## Table of mean nearest-neighbour distance, energy above the bulk and band gap for single layers that contain chlorine

Using GPAW with PBE+D3(BJ), I obtained the mean nearest-neighbour distance, energy above the bulk and band gap of 8 single layers that contain chlorine, listed in the table below.

```
crystal    mean nearest-neighbour distance (Å)  energy above the bulk (J/m²)  band gap (eV)
CdCl2                                   2.6517                          0.19           3.97
AlGaCl6                                 2.3434                          0.18           3.91
TiPbCl6                                 2.4204                          0.19           2.01
TiAsCl                                  2.5089                          0.43           0.58
ZrVAs2Cl2                               2.5013                          0.45           0.00
MnZnPCl                                 2.3567                          0.31           0.00
TiCl3                                   2.4152                          0.23           0.00
VCl3                                    2.3743                          0.23           0.00
```

There is a general tendency for the band gap to be smaller when the energy above the bulk is higher. For TiAsCl and TiCl3, the trend is reversed: TiAsCl has the higher energy above the bulk of the two (0.43 J/m² and 0.23 J/m²), but the band gap of TiAsCl (0.58 eV) is larger than that of TiCl3 (0.00 eV).